Crystals of space group I-4m2 compared by band gap and formation energy

Calculated with r2SCAN in VASP, the band gap and formation energy of 6 crystals of space group I-4m2 are collected in the table below.

```
crystal    band gap (eV)  formation energy (eV/atom)
Ga2GeTe4             0.0                      -0.062
BaSrCu4O4            2.0                      -1.528
TiSiO4               2.4                      -3.057
RuWN                 0.0                       0.114
TiSnO4               2.8                      -2.555
TiGeO4               2.8                      -2.561
```

Averaged over the 3 crystals that contain titanium, the band gap is 2.7 eV, against 0.7 eV for the rest. Where formation energy is higher, band gap is usually smaller. Against the tendency, TiSnO4 shows a higher formation energy than TiSiO4 (-2.555 eV/atom vs. -3.057 eV/atom), while its band gap is larger (2.8 eV vs. 2.4 eV).